Calculated minimum direct gap and effective electron mass for crystals that contain gallium

Calculations with PBE, run in Quantum ESPRESSO, gave the minimum direct gap and effective electron mass of 9 crystals that contain gallium, which are listed in the table. Structural relaxation had been carried out earlier with PBEsol, and the relaxed structures were used as given. The mean atomic mass was taken from the chemical formula and was not calculated. These calculations did not show whether all of these crystals can be made, and some of them exist only on paper.

```
crystal             mean atomic mass (u)  minimum direct gap (eV)  electron mass (mₑ)
Sc2AlGaO6 (R3)                     28.26                      4.9                0.75
Ga5SbAs2P2 (I-4m2)                 68.22                      0.5                0.05
Al2GaInN4 (Pm)                     36.82                      1.7                0.20
YGa2InO6 (P-3m1)                   43.92                      2.3                0.30
YGaN2 (R-3m)                       46.66                      2.0                0.41
AlGaCu2O4 (P-3m1)                  35.97                      2.2                0.56
Ga2InBiO6 (P-3m1)                  55.92                      1.8                0.25
La2AlGaO6 (P4/mmm)                 47.05                      3.6                0.56
ScGaInBN4 (P2/m)                   37.04                      1.7                0.34
```

Of the crystals in the table, Sc2AlGaO6 had the largest effective electron mass, at 0.75 mₑ, and Ga5SbAs2P2 the smallest effective electron mass, at 0.05 mₑ. The effective electron mass and the minimum direct gap mostly rose together: crystals with a larger effective electron mass generally showed a larger minimum direct gap. YGaN2 did not follow this tendency. Its effective electron mass was larger than that of YGa2InO6 (0.41 mₑ against 0.30 mₑ), yet its minimum direct gap was smaller, at 2.0 eV against 2.3 eV. A mean effective electron mass of 0.52 mₑ was found for the 4 crystals that contain aluminium, and one of 0.27 mₑ for all others.